## Degrees of spin polarisation near the Fermi level of crystals of space group P4/mmm

For 13 crystals of space group P4/mmm, degrees of spin polarisation near the Fermi level were calculated with PBE using CP2K 2026.2. The results are given below. Atomic positions and cell parameters were taken from a preceding PBEsol relaxation. The column for mean atomic mass is derived from the composition alone.

| crystal | degree of spin polarisation (%) | mean atomic mass (u) |
|---|---|---|
| Sr2ZrCrO6 | 100 | 41.4 |
| Fe2PtRu | 23 | 102.0 |
| MnCuTe2 | 5 | 93.4 |
| MnFe3 | 40 | 55.6 |
| TiAl5AgMo | 5 | 48.3 |
| Hf5Co4Ni | 8 | 118.7 |
| Mn2CoAu | 16 | 91.4 |
| Al4CoNiIr2 | 25 | 76.2 |
| Fe2Ni2N | 67 | 48.6 |
| CrCuTe2 | 40 | 92.7 |
| AlFe3Co2 | 54 | 52.1 |
| AlNi6Au | 51 | 72.0 |
| Mn3BN3 | 1 | 31.1 |

The largest value of degree of spin polarisation near the Fermi level is found for Sr2ZrCrO6, the smallest for Mn3BN3. The two values are 100 % and 1 %. Degree of spin polarisation near the Fermi level and mean atomic mass do not follow each other in any evident way here. Splitting the table into the 4 crystals that contain manganese and the remainder gives mean degrees of spin polarisation near the Fermi level of 16 % and 41 %, respectively.

Calculations of this kind do not show whether all of these crystals can be made. Some of them exist only on paper.